## Results on distance to the site's neighbours and change in volume per atom for point defects in crystals that contain arsenic

This report covers 13 point defects in crystals that contain arsenic. Their distance to the site's neighbours and change in volume per atom were obtained from PBEsol calculations carried out in the unnamed code and are given in the following table.

```
crystal      crystal structure                      defect  mean distance to neighbours (Å)  change in volume (%)
NbAsP                     C2/m   O-doped, cell of 36 atoms                            1.750                −1.359
InAs               zinc blende                    6.25% Re                            2.383                −1.387
Cs4CdAsP                   R3m  Li-doped, cell of 28 atoms                            2.397                −0.914
Al5GaAs2P4                P3m1                      20% Zn                            2.422                −0.774
Ba7Ga4As9                 Pmmn  Ge-doped, cell of 40 atoms                            2.468                 0.066
SrPdAs                P6_3/mmc  Ag-doped, cell of 24 atoms                            2.525                 0.635
Al6Sb3AsP2                Pmm2  Ru-doped, cell of 48 atoms                            2.525                −0.526
NaZnAs                  P4/nmm  Ga-doped, cell of 24 atoms                            2.578                 2.157
In7Sb3As4                   C2  Si-doped, cell of 28 atoms                            2.584                −1.784
ZnGeAs2                  I-42d  In-doped, cell of 40 atoms                            2.589                 0.936
GaAs                      Pa-3  Sn-doped, cell of 64 atoms                            2.642                 1.141
AlGaInAsP2                  Cm  Te-doped, cell of 36 atoms                            2.731                 2.666
Al2In3SbAs4                 Cm  Pb-doped, cell of 30 atoms                            2.766                 1.701
```

On the whole, distance to the site's neighbours and change in volume per atom move in the same direction across the table, although individual crystals depart from this. The comparison of Si-doped In7Sb3As4 with Al5GaAs2P4 with 20% Zn runs against this tendency. Although the distance to the site's neighbours of Si-doped In7Sb3As4 is larger, at 2.584 Å compared with 2.422 Å, its change in volume per atom of −1.784 % is smaller than the −0.774 % of Al5GaAs2P4 with 20% Zn. Although the distance to the site's neighbours of Ga-doped NaZnAs (2.578 Å) is close to that of Si-doped In7Sb3As4 (2.584 Å), their changes in volume per atom differ markedly, at 2.157 % and −1.784 %.